Results for crystals of space group F-43m: density of states near the Fermi level and formation energy

Runs with r2SCAN in GPAW give the density of states near the Fermi level and formation energy of 10 crystals of space group F-43m shown below. The calculations do not produce the mean atomic mass. The formula determines it.

| crystal | mean atomic mass (u) | DOS within 0.2 eV of the Fermi level (states/eV per atom) | formation energy (eV/atom) |
|---|---|---|---|
| Li2InAg | 59.14 | 0.3 | -0.318 |
| InNi2Cu | 73.94 | 0.6 | 0.007 |
| BaSrZrNbO6 | 50.51 | 0.2 | -3.318 |
| BaSrHfNbO6 | 59.23 | 0.2 | -3.326 |
| SrCaHfNbO6 | 49.51 | 0.2 | -3.258 |
| BaSrTiNbO6 | 46.17 | 0.2 | -3.271 |
| SrNbTlWO6 | 66.47 | 0.2 | -2.464 |
| CdAu5 | 182.88 | 0.2 | 0.017 |
| InCuAgAu | 120.80 | 0.3 | -0.029 |
| LiMgCdPd | 62.52 | 0.3 | -0.458 |

The formation energy is highest for CdAu5, at 0.017 eV/atom, and lowest for BaSrHfNbO6, at -3.326 eV/atom. Sorting by mean atomic mass roughly sorts by formation energy too: the higher the mean atomic mass, the higher the formation energy, on the whole. Exceptions exist, among them BaSrHfNbO6 and SrCaHfNbO6. The mean atomic mass of BaSrHfNbO6 is higher (59.23 u versus 49.51 u), while its formation energy is lower (-3.326 eV/atom versus -3.258 eV/atom). Compare Li2InAg and BaSrHfNbO6. Their mean atomic masses nearly match at 59.14 u and 59.23 u, while their formation energies stand clearly apart at -0.318 eV/atom and -3.326 eV/atom.